### Calculated maximum zone-centre phonon frequency without LO shift, longitudinal speed of sound and Poisson's ratio of crystals that contain zinc

We calculate the maximum zone-centre phonon frequency without LO shift, longitudinal speed of sound and Poisson's ratio of 16 crystals that contain zinc with PET-OMAD-S in UPET, and the following table reports the results.

| crystal | structure | max. phonon at Γ, no LO shift (cm⁻¹) | longitudinal speed of sound (km/s) | Poisson's ratio |
|---|---|---|---|---|
| ZrZn | CsCl type | 178.61 | 4.634 | 0.36 |
| ZnPtTeSe | P4/mmm | 188.86 | 3.844 | 0.35 |
| ZnCd3Se4 | Pm | 205.35 | 3.674 | 0.36 |
| Zn2Cd3HgSe6 | Cm | 207.60 | 3.564 | 0.36 |
| Zn2InAgSe4 | I-42m | 216.65 | 3.911 | 0.34 |
| ZnNiCu2 | P4/mmm | 258.66 | 5.178 | 0.32 |
| MgZnTe2 | R3m | 261.60 | 3.616 | 0.33 |
| Sc2ZnGa | P4/mmm | 274.28 | 5.196 | 0.26 |
| Zn7Se6S | Imm2 | 308.18 | 4.433 | 0.30 |
| Zn2CdHgS4 | P3m1 | 333.53 | 4.209 | 0.34 |
| ZnAl2Se4 | spinel | 374.35 | 4.953 | 0.28 |
| Mg2Zn3SeS4 | R3m | 383.80 | 5.203 | 0.34 |
| TiZnO3 | R-3 | 681.27 | 6.987 | 0.37 |
| ZnCdW2O8 | P2 | 871.02 | 4.825 | 0.36 |
| CaZnW2O8 | P2 | 883.86 | 4.689 | 0.38 |
| ZnB12C2 | R-3m | 1090.23 | 12.000 | 0.13 |

Crystals with a higher longitudinal speed of sound mostly have a higher maximum zone-centre phonon frequency without LO shift as well. Compare ZrZn with MgZnTe2. The longitudinal speed of sound of ZrZn is higher (4.634 km/s against 3.616 km/s), while its maximum zone-centre phonon frequency without LO shift is lower (178.61 cm⁻¹ against 261.60 cm⁻¹). The maximum zone-centre phonon frequency without LO shift spans a range from 178.61 cm⁻¹ for ZrZn to 1090.23 cm⁻¹ for ZnB12C2.